## A table of crystals that contain bismuth with their minimum direct gaps

Here are 10 crystals that contain bismuth together with their minimum direct gaps. These values are calculated, not measured: the method is LDA, and the program is VASP 6.6.1. The structures used here were relaxed beforehand with r2SCAN. The mean atomic mass needs no calculation of the electronic structure. The formula is enough to give it. Keep in mind that some of these crystals exist only on paper, and calculations of this kind cannot tell us whether all of them can be made.

| crystal | mean atomic mass (u) | minimum direct gap (eV) |
|---|---|---|
| NaTi2BiO6 (R3) | 42 | 2.75 |
| V2GaBiO8 (P-1) | 42 | 1.85 |
| NbVBi2O8 (I-4m2) | 57 | 2.64 |
| K2BiSbO4 (C2) | 59 | 1.67 |
| NaHf2BiO6 (R3) | 68 | 3.28 |
| BaSrBi2O6 (Cm) | 74 | 1.05 |
| KBiS2 (R-3m) | 78 | 1.63 |
| BiO2 (C2/c) | 80 | 1.36 |
| Sr2Ca2BiSbO (I4mm) | 86 | 0.82 |
| Ge2Bi2Te5 (Cm) | 133 | 0.38 |

The largest minimum direct gap in the table belongs to NaHf2BiO6 (3.28 eV). The smallest belongs to Ge2Bi2Te5 (0.38 eV). Here the two properties run against each other: where the mean atomic mass is higher, the minimum direct gap is usually smaller. An exception appears with NaHf2BiO6 and V2GaBiO8. Although NaHf2BiO6 has the higher mean atomic mass (68 u against 42 u), its minimum direct gap of 3.28 eV is larger than the 1.85 eV of V2GaBiO8.